# Calculated densities of states near the Fermi level for crystals that contain vanadium

This table holds calculated densities of states near the Fermi level for 7 crystals that contain vanadium. The calculations used SCAN and were run in VASP. For the structures, I used the result of a relaxation with PBE done before these runs. Mean atomic masses are taken from the formulas and are not calculated results.

```
crystal	mean atomic mass (u)	DOS within 0.2 eV of the Fermi level (states/eV per atom)
VMoP2 (Imm2)	52.21	0.506
TaVC2 (P-6m2)	63.98	0.545
ZrVC2 (R-3m)	41.55	0.435
V3Pb (Pm-3n)	90.01	1.129
VCrH (Cm)	34.65	0.516
V2AlC (P6_3/mmc)	35.22	0.562
VWN2 (P-6m2)	65.70	0.485
```

At the top of the density of states near the Fermi level range is V3Pb with 1.129 states/eV per atom, and at the bottom is ZrVC2 with 0.435 states/eV per atom. The density of states near the Fermi level does not follow the mean atomic mass in any clear way here.